### Computed density and formation energy of crystals that contain molybdenum

I computed density and formation energy for 13 crystals that contain molybdenum with PBE+D3(BJ), using the unnamed code. The results are in the table.

| crystal | structure | density (g/cm³) | formation energy (eV/atom) |
|---|---|---|---|
| TaMo3S8 | P-6m2 | 5.680 | -1.046 |
| WMo3S8 | Cm | 5.838 | -1.004 |
| VMo3SeS7 | Cm | 5.129 | -0.964 |
| W3MoSeS7 | P3m1 | 7.442 | -0.920 |
| MoSeS | P3m1 | 6.199 | -0.838 |
| ReW2MoS8 | Pm | 7.319 | -0.829 |
| MoS2 | CdI2 type | 5.246 | -0.747 |
| ZrW2MoTe8 | Pm | 8.724 | -0.252 |
| MoTe2 | P2_1/m | 8.004 | -0.245 |
| CrMoS6 | Pm | 2.874 | -0.229 |
| PtMoTe2Se2 | P3m1 | 8.768 | -0.178 |
| W3MoTe7Se | Pm | 9.288 | -0.152 |
| MoSe3 | P4/ncc | 5.091 | -0.122 |

In this table the formation energy does not follow the density in any clear way.